Calculated surface energy, band gap and ionisation energy for films that contain tellurium

The table lists surface energy, band gap and ionisation energy for 18 films that contain tellurium. All values were calculated with PBEsol in Quantum ESPRESSO 7.5.

| crystal | crystal structure | film | surface energy (J/m²) | band gap (eV) | ionisation energy (eV) |
|---|---|---|---|---|---|
| PdTeSe(11-20) | P3m1 | 3.9 Å | 0.596 | 0.00 | 4.260 |
| YTeF(11-20) | R-3m | 8.2 Å | 0.451 | 1.07 | 4.655 |
| KInTe2(101) | I4/mcm | 11.1 Å | 0.369 | 1.19 | 4.747 |
| Cd5TeSe2S2(100) | I-4m2 | 6.5 Å | 0.366 | 1.14 | 5.323 |
| CaTe(001) | rock salt | 15.7 Å | 0.358 | 1.49 | 4.622 |
| Zn5TeSeS3(100) | Imm2 | 3.9 Å | 0.350 | 1.78 | 5.087 |
| Zn5Te3Se2(11-20) | R3m | 6.3 Å | 0.348 | 1.60 | 5.359 |
| GeTe(11-20) | R3m | 12.5 Å | 0.334 | 0.52 | 4.675 |
| Sc2GeTe4(100) | I-4m2 | 11.7 Å | 0.298 | 0.43 | 4.839 |
| Cd5Te4Se(11-20) | R3m | 6.8 Å | 0.288 | 1.44 | 5.308 |
| Zn2TeSe(100) | Pmn2_1 | 8.3 Å | 0.286 | 2.09 | 5.564 |
| Pb5TeSe4(11-20) | R-3m | 4.4 Å | 0.281 | 1.43 | 4.808 |
| MgZn2Cd2Te5(010) | Imm2 | 4.5 Å | 0.264 | 2.07 | 5.429 |
| Zn2TeS(11-20) | R3m | 4.0 Å | 0.244 | 2.65 | 5.731 |
| Pb2TeS(010) | C2/m | 4.4 Å | 0.231 | 1.49 | 4.833 |
| GeSnSb2Te3Se2(010) | Cm | 11.8 Å | 0.212 | 0.57 | 4.570 |
| HgCdTe2(100) | Pmn2_1 | 6.9 Å | 0.198 | 1.42 | 5.298 |
| MnCdTe2(11-20) | P-3m1 | 4.1 Å | 0.163 | 0.48 | 5.129 |

As a rule, a larger band gap goes with a higher ionisation energy. Some crystals may not follow it. CaTe(001) goes against this. Its band gap is larger than that of MnCdTe2(11-20), 1.49 eV against 0.48 eV. Yet its ionisation energy is lower: 4.622 eV against 5.129 eV. Look also at Pb2TeS(010) and Cd5TeSe2S2(100). With 1.49 eV, Pb2TeS(010) has the larger band gap of the two, while Cd5TeSe2S2(100) has 1.14 eV. In ionisation energy, though, Pb2TeS(010) comes out lower, with 4.833 eV against 5.323 eV for Cd5TeSe2S2(100). A mean band gap of 2.04 eV holds for the 5 crystals that contain zinc. The remaining crystals average 0.97 eV.